## Computed effective electron mass and volume per atom across crystals of space group P4/mmm

The following table gathers 13 crystals of space group P4/mmm, together with their effective electron mass and volume per atom as calculated at the PBEsol level in GPAW. The mean atomic mass in the table is not a result of the calculations, since it follows directly from the chemical formula.

```
crystal      mean atomic mass (u)  electron mass (mₑ)  volume per atom (Å³)
CsRbBr2                        95                0.32                36.323
AlGaF6                         26                0.52                12.958
HfAl2PbO6                      54                0.48                10.156
RbAgCl2                        66                0.32                27.040
SrMgSe2                        67                0.12                25.757
ScAlBi2O6                      59                0.16                11.841
CsGeI2F                        96                0.11                32.289
SrSi2PbO6                      45                0.31                10.043
Cs4TiSnCl12                    62                3.22                29.844
Rb3I2Br                        98                0.29                38.862
BaZrAl2O6                      38                0.58                10.481
HfPbSO2                        90                0.17                17.211
Sr2HfTiO6                      50                0.61                12.891
```

As for the volume per atom, the two ends of the range are marked by Rb3I2Br with 38.862 Å³ and by SrSi2PbO6 with 10.043 Å³. If you plot the volume per atom against the mean atomic mass, most points follow a rising trend, so a higher mean atomic mass usually means a larger volume per atom. Contrary to this tendency, HfAl2PbO6 has a higher mean atomic mass than AlGaF6 (54 u against 26 u), while its volume per atom is smaller (10.156 Å³ against 12.958 Å³). The 6 crystals that contain oxygen have a mean volume per atom of 12.104 Å³, while the others average 29.010 Å³.

Whether all of these crystals can be made is not something these calculations reveal, and some exist only on paper.